**The mean nearest-neighbour distance, layer spacing and interlayer binding energy of sheets that contain tellurium**

This table collects 6 sheets that contain tellurium together with their mean nearest-neighbour distance, layer spacing and interlayer binding energy. The values come from calculations with rVV10, run in the unnamed code.

```
crystal,form,mean nearest-neighbour distance (Å),layer spacing (Å),binding energy of the two layers (J/m²)
GeBi2Te3Se,"parallel, Se over Te",3.016,15.040,0.25
BiSbTeSe2,"parallel, Se over Bi",2.956,10.175,0.35
SnBiSbTe4,"parallel, Te over Bi",3.134,14.449,0.37
SnSb2Te4,"parallel, Te over Sb",3.114,14.377,0.38
WTeSe,"turned 180°, Se over a hollow",2.646,6.963,0.40
GePbTeSe2,"turned 180°, Se over Te",2.812,10.222,0.47
```

Crystals with a larger layer spacing mostly have a larger mean nearest-neighbour distance as well. GeBi2Te3Se and SnBiSbTe4 go against this. With 15.040 Å, GeBi2Te3Se has the larger layer spacing (for SnBiSbTe4 it is 14.449 Å), but the mean nearest-neighbour distance of GeBi2Te3Se, 3.016 Å, is smaller than that of SnBiSbTe4, 3.134 Å.